For each of 8 crystals that contain nitrogen, the volume per atom and effective hole mass given in the table were obtained from LDA calculations carried out with VASP. With LDA, volumes are usually somewhat smaller than measured, which makes the densities slightly too high.

```
crystal,structure,volume per atom (Å³),hole mass (mₑ)
Nb3Al3N8,P-6,13.62,1.331
GaInBN3,P3m1,10.53,0.451
YScAl2N4,I-4m2,10.63,0.443
Al5InN6,P4/mmm,8.98,0.439
Al2GaN3,I4/mmm,8.49,0.728
B3AsPN,P3m1,10.21,0.286
ScGa5N6,P3m1,11.55,0.596
GaInN2,Pmc2_1,12.97,0.228
```

The volume per atom ranges from 8.49 Å³ for Al2GaN3 to 13.62 Å³ for Nb3Al3N8. No consistent tendency in the volume per atom can be read from the effective hole mass for this set of crystals.